# Data for point defects in crystals that contain oxygen: maximum gap near the Fermi level and maximum atomic spin moment

Calculations with PBEsol in VASP were performed for 8 point defects in crystals that contain oxygen, and the resulting maximum gap near the Fermi level and maximum atomic spin moment are collected in the table below. Prior to these calculations, all structures were relaxed with PBE.

```
crystal    crystal structure                             defect  max. gap near the Fermi level (eV)  max. spin moment of an atom (μB)
InHO2                 Pmn2_1        H vacancy, cell of 31 atoms                                0.92                               0.4
Na2SeO4                 Fddd  Na interstitial, cell of 29 atoms                                1.40                               0.3
Li6MoGeO8                 P2                            12.5% F                                1.48                               0.8
TiO2                  P3_121       Ti vacancy, cell of 26 atoms                                2.04                               0.4
HfO2                  P2_1/c         Bi-doped, cell of 24 atoms                                3.15                               0.2
Zr3HfO8                I-42m          Y-doped, cell of 24 atoms                                4.05                               0.1
SrWO4                 I4_1/a       Sr vacancy, cell of 23 atoms                                4.33                               0.2
SiO2                      C2          B-doped, cell of 24 atoms                                5.44                               0.2
```

The smallest maximum gap near the Fermi level is obtained for the H vacancy in InHO2, with 0.92 eV, and the largest for B-doped SiO2, with 5.44 eV. As a rule, the crystals with the larger maximum atomic spin moment are those with the smaller maximum gap near the Fermi level. An exception is found in B-doped SiO2 and Y-doped Zr3HfO8: B-doped SiO2 has the larger maximum atomic spin moment of the two (0.2 μB against 0.1 μB), yet its maximum gap near the Fermi level is larger than that of Y-doped Zr3HfO8 (5.44 eV against 4.05 eV).